Volume per atom and density of crystals that contain tungsten

The volume per atom and density in this table were calculated for 14 crystals that contain tungsten with PBEsol. The calculations were run in GPAW.

| crystal | volume per atom (Å³) | density (g/cm³) |
|---|---|---|
| NbReW2 (P4mm) | 15.800 | 16.994 |
| WSO6 (P4mm) | 12.071 | 5.363 |
| WSiO5 (I4mm) | 14.824 | 4.671 |
| TaNbW2 (P2/m) | 16.454 | 16.186 |
| Re3WB8 (Imm2) | 9.089 | 12.620 |
| K2WOF4 (Cmcm) | 16.760 | 4.385 |
| TaW3Si6Ge2 (Cm) | 14.031 | 10.318 |
| NbWMo2 (P2/m) | 15.864 | 12.264 |
| Nb3Al2W3 (R32) | 16.022 | 11.455 |
| WSe3 (P4/nmm) | 33.446 | 5.222 |
| Ru8W (I4/mmm) | 13.630 | 13.434 |
| TiAl5AgW2 (Fmm2) | 15.426 | 7.874 |
| HfWO4 (Cmmm) | 11.899 | 9.916 |
| WGeC2 (P3m1) | 12.332 | 9.443 |

For the crystals listed, the density and the volume per atom appear to be unrelated in any clear way. Mean atomic mass divided by volume per atom gives the density. For mass in u and volume in Å³, a factor of 1.6605 yields g/cm³. The density is highest for NbReW2 and lowest for K2WOF4, with values of 16.994 g/cm³ and 4.385 g/cm³. Among the 4 crystals that contain niobium, the density averages 14.225 g/cm³, while the others average 8.325 g/cm³.